Survey of minimum direct gap, effective electron mass and mean nearest-neighbour distance across crystals that contain silicon

This table gives the minimum direct gap, effective electron mass and mean nearest-neighbour distance of 6 crystals that contain silicon. The values are results of calculations with rVV10 in the unnamed plane-wave code.

\begin{tabular}{lrrr}
\hline
crystal & minimum direct gap (eV) & electron mass (mₑ) & mean nearest-neighbour distance (Å) \\
\hline
ScSiSe3 (R-3) & 1.3 & 0.955 & 2.4030 \\
SiF4 (C2/c) & 7.5 & 0.625 & 1.5808 \\
ZnSi2H6 (P2\_1/c) & 2.7 & 0.547 & 1.5995 \\
SiH9C3Cl (P2\_1/m) & 5.6 & 0.532 & 1.2278 \\
ScSiTe3 (P-31m) & 0.9 & 0.520 & 2.5931 \\
SiGeS4 (I4\_1/a) & 1.1 & 0.302 & 2.1884 \\
\hline
\end{tabular}

At the top of the range lies ScSiTe3, with a mean nearest-neighbour distance of 2.5931 Å. At the bottom lies SiH9C3Cl, with 1.2278 Å. An inverse trend is visible. Crystals with a larger mean nearest-neighbour distance mostly show a smaller minimum direct gap. Not every pair follows this. ScSiSe3 has a mean nearest-neighbour distance of 2.4030 Å, and SiGeS4 one of 2.1884 Å. The minimum direct gap of ScSiSe3 is larger, however, at 1.3 eV compared with 1.1 eV. A similar mean nearest-neighbour distance does not imply a similar minimum direct gap. For SiF4 the values are 1.5808 Å and 7.5 eV. For ZnSi2H6 they are 1.5995 Å and 2.7 eV.